Bulk modulus, formation energy, volume per atom and shear modulus of crystals that contain nitrogen

This table collects bulk modulus, formation energy, volume per atom and shear modulus for 11 crystals that contain nitrogen, each calculated with SevenNet-l3i5 in SevenNet.

```
crystal           bulk modulus (GPa)  formation energy (eV/atom)  volume per atom (Å³)  shear modulus (GPa)
Al3In5P4N4 (Cm)                 85.4                      −0.216                  18.6                29.78
Al3P2N (I-4m2)                  92.3                      −0.693                  16.3                43.83
MgSnN2 (P3m1)                  105.9                      −0.284                  14.5                51.80
Ga3In2N5 (R3m)                 149.4                      −0.210                  13.5                66.61
CaTaNO2 (P4/mmm)               201.1                      −2.279                  13.1               108.54
Ti3MoN2 (Imm2)                 203.0                      −1.112                  12.4                87.96
ScAl2Ga2N5 (R3m)               172.8                      −1.058                  11.9                66.61
Hf2TiC2N (P-3m1)               236.0                      −1.292                  11.6               148.86
Ge3N4 (Fd-3m)                  217.2                       0.020                  10.3               136.93
AlGa6N7 (C2/m)                 216.5                      −0.172                   9.6                97.87
B6PN5 (Cm)                     308.1                      −0.839                   6.7               196.79
```

Sorting the table by formation energy leaves the shear modulus without any clear pattern. Formation energy ranges from −2.279 eV/atom for CaTaNO2 up to 0.020 eV/atom for Ge3N4.